**Computed density of states near the Fermi level, maximum atomic spin moment and work function for films with (010) faces that contain boron**

Here are 7 films with (010) faces that contain boron, each with its density of states near the Fermi level, maximum atomic spin moment and work function. The numbers come from calculations with PBE, run in GPAW 26.7.0.

\begin{tabular}{lrrrrr}
\hline
crystal & crystal structure & film & DOS within 0.2 eV of the Fermi level (states/eV per atom) & max. spin moment of an atom (μB) & work function (eV) \\
\hline
NbMnB2(010) & Amm2 & 9.6 Å & 0.70 & 2.96 & 4.285 \\
Mn2WB4(010) & Immm & 6.2 Å & 0.43 & 2.87 & 4.948 \\
FeCoB(010) & Pbcm & 7.5 Å & 0.93 & 2.59 & 3.851 \\
FeNiB2(010) & Amm2 & 4.4 Å & 0.76 & 2.11 & 4.724 \\
FeCoB2(010) & Amm2 & 4.3 Å & 0.89 & 2.05 & 4.680 \\
VFeB2(010) & Amm2 & 4.5 Å & 1.05 & 2.01 & 4.437 \\
CoNiB(010) & Ima2 & 5.0 Å & 1.07 & 1.28 & 4.293 \\
\hline
\end{tabular}

The density of states near the Fermi level spans a range from 0.43 states/eV per atom for Mn2WB4(010) to 1.07 states/eV per atom for CoNiB(010). As a rule, the density of states near the Fermi level is lower where the maximum atomic spin moment is larger. The tendency does not hold for NbMnB2(010) and Mn2WB4(010). Of the two, NbMnB2(010) has the larger maximum atomic spin moment, at 2.96 μB compared with 2.87 μB. But its density of states near the Fermi level of 0.70 states/eV per atom is higher than the 0.43 states/eV per atom of Mn2WB4(010). On average, the density of states near the Fermi level is 0.96 states/eV per atom for the 3 crystals that contain cobalt. For the rest, it is 0.73 states/eV per atom.